**Point defects in crystals that contain phosphorus: calculated maximum shift of a host atom and outward shift of the neighbours**

The table below lists the maximum shift of a host atom and outward shift of the neighbours of 12 point defects in crystals that contain phosphorus, all calculated with PBEsol in the unnamed plane-wave code.

| crystal | crystal structure | defect | max. shift of a host atom (Å) | mean outward shift of neighbours (Å) |
|---|---|---|---|---|
| GaInAsP | Pmm2 | As vacancy, cell of 31 atoms | 0.541 | -0.205 |
| Al6Sb3As2P | P3m1 | Sb vacancy (site 2 of 3), cell of 47 atoms | 0.461 | -0.337 |
| AlGa6P4N3 | R3m | N-on-P antisite (site 2 of 4), cell of 56 atoms | 0.375 | -0.274 |
| Ga2InP3 | P6_3mc | P vacancy (next to 1 Ga and 3 In), cell of 35 atoms | 0.373 | -0.295 |
| Al3In5P8 | R3m | In vacancy (site 5 of 5), cell of 47 atoms | 0.359 | -0.268 |
| In2AsP | P-4m2 | In-on-P antisite, cell of 32 atoms | 0.271 | 0.170 |
| Al3InP4 | I-42m | Al vacancy (site 2 of 2), cell of 31 atoms | 0.194 | -0.192 |
| Li6PBrO5 | F-43m | O vacancy (6-fold site), cell of 51 atoms | 0.114 | 0.114 |
| NbP | I4_1md | Nb vacancy, +1% biaxial strain in the (001) plane, cell of 35 atoms | 0.083 | -0.032 |
| Ca3As2P | P-62m | As-on-P antisite, cell of 36 atoms | 0.054 | 0.054 |
| TaNbP2 | Imm2 | Nb vacancy, cell of 31 atoms | 0.038 | 0.001 |
| AlGa2InP4 | R3m | Al-on-Ga antisite (site 3 of 4), cell of 48 atoms | 0.004 | 0.003 |

At 0.541 Å, the maximum shift of a host atom of the As vacancy in GaInAsP is largest among these crystals, and at 0.004 Å, that of the Al-on-Ga antisite in AlGa2InP4 is smallest. On the whole, the outward shift of the neighbours runs against the maximum shift of a host atom, with crystals of larger maximum shift of a host atom mostly showing a smaller outward shift of the neighbours. A counterexample is provided by the In-on-P antisite in In2AsP, whose maximum shift of a host atom of 0.271 Å is larger than the 0.038 Å of the Nb vacancy in TaNbP2, while its outward shift of the neighbours of 0.170 Å is larger than that of the Nb vacancy in TaNbP2, which is 0.001 Å.